Below are the band gap, electron affinity and ionisation energy of 8 films that contain lithium. They were calculated, not measured. The method was PBE+D3(BJ), and the program was VASP 6.6.1. The geometries come from a prior relaxation with PBEsol.

```
crystal          crystal structure    film  band gap (eV)  electron affinity (eV)  ionisation energy (eV)
KNaLi2Te2(110)                Pmma   9.3 Å          2.059                     2.2                    4.25
Li3SbO4(100)                I4/mmm  10.4 Å          1.778                     4.0                    5.76
LiCuS2(100)                   Pnnm  11.7 Å          0.646                     5.2                    5.85
NaLiAl2Se4(110)             C222_1  13.2 Å          2.445                     3.0                    5.46
Na3LiS4(11-20)               P-6m2   4.3 Å          1.708                     2.2                    3.87
Li2AlGaO4(010)                C2/m   7.1 Å          2.685                     3.1                    5.78
Li2SnN2(11-20)               P-3m1   6.5 Å          0.850                     3.5                    4.35
LiC(010)                      Immm  12.1 Å          2.706                     3.5                    6.21
```

- Split the table into the 3 crystals that contain sodium and the others. The mean electron affinity is 2.5 eV in the first group. It is 3.9 eV in the second.
- The table shows a tendency. A larger electron affinity usually comes with a higher ionisation energy.
- Compare Li3SbO4(100) with LiC(010). Li3SbO4(100) has the larger electron affinity of the two, 4.0 eV against 3.5 eV. Its ionisation energy is still lower, 5.76 eV against 6.21 eV. This pair is an exception.